The table below lists shear modulus, longitudinal speed of sound, formation energy and volume per atom for 14 crystals that contain silicon. All values are calculated, using PET-OMat-S in UPET.

<table>
<tr><th>crystal</th><th>structure</th><th>shear modulus (GPa)</th><th>longitudinal speed of sound (km/s)</th><th>formation energy (eV/atom)</th><th>volume per atom (Å³)</th></tr>
<tr><td>BaSrSi</td><td>half-Heusler</td><td>12</td><td>3.4</td><td>-0.31</td><td>40.142</td></tr>
<tr><td>Al2PdSi2</td><td>P-3m1</td><td>30</td><td>5.6</td><td>-0.07</td><td>17.357</td></tr>
<tr><td>Si7Sn3</td><td>R3m</td><td>41</td><td>5.6</td><td>0.15</td><td>24.706</td></tr>
<tr><td>CeDyFe2Si2</td><td>P4mm</td><td>46</td><td>4.6</td><td>-0.62</td><td>17.825</td></tr>
<tr><td>Be2SiGeAs4</td><td>I-4</td><td>53</td><td>5.7</td><td>-0.20</td><td>19.832</td></tr>
<tr><td>Pt3SiGe</td><td>Cmcm</td><td>53</td><td>4.2</td><td>-0.56</td><td>15.928</td></tr>
<tr><td>GdScSi2</td><td>Amm2</td><td>55</td><td>5.5</td><td>-0.77</td><td>20.410</td></tr>
<tr><td>TiVSiGe</td><td>Cm</td><td>59</td><td>6.2</td><td>-0.34</td><td>14.781</td></tr>
<tr><td>ZrSi2C3</td><td>I-4m2</td><td>60</td><td>7.9</td><td>-0.05</td><td>12.380</td></tr>
<tr><td>Ni3PtSi4</td><td>Pm</td><td>67</td><td>5.8</td><td>-0.52</td><td>12.967</td></tr>
<tr><td>ZrTiSi2Ge2</td><td>P2</td><td>82</td><td>6.3</td><td>-0.48</td><td>16.451</td></tr>
<tr><td>HfTiSi2Ge2</td><td>C2</td><td>83</td><td>5.7</td><td>-0.43</td><td>16.191</td></tr>
<tr><td>VMoSi2C4</td><td>P3m1</td><td>83</td><td>8.2</td><td>0.07</td><td>11.296</td></tr>
<tr><td>W2Si3Ge</td><td>P2/m</td><td>147</td><td>6.2</td><td>-0.21</td><td>14.099</td></tr>
</table>

Longitudinal speed of sound and shear modulus tend to go together. Where the longitudinal speed of sound is higher, the shear modulus is usually higher too. It doesn't hold for every pair. Al2PdSi2 has a longitudinal speed of sound of 5.6 km/s and Pt3SiGe one of 4.2 km/s. Still, the shear modulus of Al2PdSi2 (30 GPa) is lower than that of Pt3SiGe (53 GPa). The 6 crystals that contain germanium have a mean shear modulus of 80 GPa. The others average 49 GPa. A similar longitudinal speed of sound doesn't mean a similar shear modulus. ZrTiSi2Ge2 has 6.3 km/s and W2Si3Ge has 6.2 km/s, yet their shear moduli are 82 GPa and 147 GPa. The highest shear modulus in the table belongs to W2Si3Ge (147 GPa). The lowest belongs to BaSrSi (12 GPa). One caveat: some of these crystals exist only on paper. Whether all of them can be made is not shown by these calculations.